For 12 films with (100) faces, the table gives the surface energy and mean nearest-neighbour distance. These are calculated values, obtained with rigid-ion Morse in LAMMPS.

```
crystal	crystal structure	film	surface energy (J/m²)	mean nearest-neighbour distance (Å)
SiGeO4(100)	Pmn2_1	4.1 Å	2.67	1.66
ZrGeO4(100)	Cmmm	9.8 Å	2.33	1.91
ZrTiO4(100)	P-42_1m	4.8 Å	2.11	1.88
GeSnO4(100)	Pmn2_1	6.1 Å	2.00	1.80
BaSrZr2O6(100)	I-42m	8.8 Å	1.95	2.17
Al2O3(100)	C2/m	22.9 Å	1.73	1.74
Ca2SnO4(100)	Pbam	5.7 Å	1.72	2.10
Sr2ZrSnO6(100)	I4/m	5.8 Å	1.61	2.10
SnSiO4(100)	P-42_1m	6.7 Å	1.56	1.70
Zr2SiSnO8(100)	I-4m2	6.8 Å	1.21	1.85
MgZn3O4(100)	Imm2	5.2 Å	1.15	1.98
MgSiO3(100)	C2/m	12.3 Å	0.89	1.70
```

The mean nearest-neighbour distance is largest for BaSrZr2O6(100), with 2.17 Å, and smallest for SiGeO4(100), with 1.66 Å. Sorting the crystals by surface energy does not put them in any recognizable order of mean nearest-neighbour distance. For Al2O3(100) and Ca2SnO4(100), the surface energy hardly differs (1.73 J/m² against 1.72 J/m²), whereas the mean nearest-neighbour distance does (1.74 Å against 2.10 Å).